### Results for crystals that contain aluminium: Poisson's ratio, longitudinal speed of sound and formation energy

The Poisson's ratio, longitudinal speed of sound and formation energy reported here for 8 crystals that contain aluminium are calculated values. They were obtained with VASP, using N12.

```
crystal     structure  Poisson's ratio  longitudinal speed of sound (km/s)  formation energy (eV/atom)
Al3SbAs2         Imm2            0.260                                5.42                       -0.20
Al3BiAs2         Imm2            0.260                                4.73                       -0.09
Al3As2P          Imm2            0.264                                6.47                       -0.39
AlAgSiS4          I-4            0.292                                4.66                       -0.65
LiAlCd2Se4      I-42m            0.321                                3.78                       -0.74
AlAuTe2         I-42d            0.329                                3.48                       -0.19
AlCd2AgSe4      I-42m            0.345                                3.77                       -0.52
AlCd2AuSe4      I-42m            0.363                                3.58                       -0.45
```

Where the longitudinal speed of sound is higher, the Poisson's ratio is mostly lower. One deviation from the trend is found when Al3As2P is compared with Al3BiAs2: with a higher longitudinal speed of sound (6.47 km/s against 4.73 km/s), Al3As2P nevertheless has a Poisson's ratio that is higher (0.264 against 0.260). The 3 crystals that contain arsenic have a mean longitudinal speed of sound of 5.54 km/s, whereas the mean for the remaining crystals is 3.85 km/s.